## Calculated maximum zone-centre phonon frequency without LO shift and density of crystals of space group Imm2

Calculated values of the maximum zone-centre phonon frequency without LO shift and density for 12 crystals of space group Imm2 are summarized below. The calculations used PET-OMAD-S as implemented in UPET. The mean atomic mass in the table is not a result of the calculations but follows directly from the formula.

| crystal | max. phonon at Γ, no LO shift (cm⁻¹) | density (g/cm³) | mean atomic mass (u) |
|---|---|---|---|
| HfTi7N4 | 645 | 6.34 | 47.47 |
| TaNbAsP | 373 | 9.64 | 94.94 |
| Zn5TeSe4 | 225 | 5.46 | 77.04 |
| NbW2Mo | 254 | 14.43 | 139.13 |
| La2AlPtSn2 | 345 | 7.88 | 122.88 |
| W5MoN6 | 526 | 15.11 | 91.60 |
| Al4GaIn2N7 | 767 | 5.04 | 36.10 |
| ScGaInN3 | 568 | 6.75 | 45.25 |
| Al3PN2 | 651 | 2.96 | 23.32 |
| HfSi2C3 | 869 | 6.21 | 45.12 |
| Zn2HgSeS2 | 312 | 5.97 | 79.07 |
| ZrHf2Ti2N5 | 575 | 9.54 | 61.40 |

The maximum zone-centre phonon frequency without LO shift ranges from 225 cm⁻¹ for Zn5TeSe4 to 869 cm⁻¹ for HfSi2C3. Crystals with a higher mean atomic mass tend to have a lower maximum zone-centre phonon frequency without LO shift, although the trend is not strict. Compared with Zn5TeSe4, TaNbAsP has a higher mean atomic mass (94.94 u versus 77.04 u) but a maximum zone-centre phonon frequency without LO shift that is higher (373 cm⁻¹ versus 225 cm⁻¹), contrary to the general tendency. Taking only the 3 crystals that contain hafnium, the mean maximum zone-centre phonon frequency without LO shift comes to 696 cm⁻¹. Over all other entries it is 447 cm⁻¹. A similar mean atomic mass does not imply a similar maximum zone-centre phonon frequency without LO shift, as ScGaInN3 and HfSi2C3 show: 45.25 u and 45.12 u in mean atomic mass, but 568 cm⁻¹ and 869 cm⁻¹ in maximum zone-centre phonon frequency without LO shift.